Calculated formation energy and mean nearest-neighbour distance for crystals of four elements

Below you will find 11 crystals of four elements. Their formation energy and mean nearest-neighbour distance were calculated with r2SCAN, and VASP 6.6.1 was the program used.

```
crystal	structure	formation energy (eV/atom)	mean nearest-neighbour distance (Å)
Ca2TiNbO6	P4/mmm	-3.2440	2.0980
Si5GeSnC5	Pm	0.1807	1.9563
Ti4Nb2CN5	P-3m1	-1.5318	2.1422
ZnHg3Se2S2	P3m1	-0.3432	2.5260
Si5GeSnC3	Cm	0.2525	1.9898
Hg3SnTe2Se2	Pmmm	-0.1602	2.9564
Sr6SiGeO2	P4/mmm	-1.5413	2.7317
TaW3Si7Ge	Cm	-0.2701	2.6180
MgIn4CdS8	F-43m	-0.9281	2.5406
Al3In2As4P	Imm2	-0.5294	2.4772
Hf2TiNbS8	Cmm2	-1.4485	2.4176
```

A quick scan shows that the formation energy ranges from -3.2440 eV/atom for Ca2TiNbO6 up to 0.2525 eV/atom for Si5GeSnC3. Comparing mean nearest-neighbour distance and formation energy in this table, no clear relation between the two appears.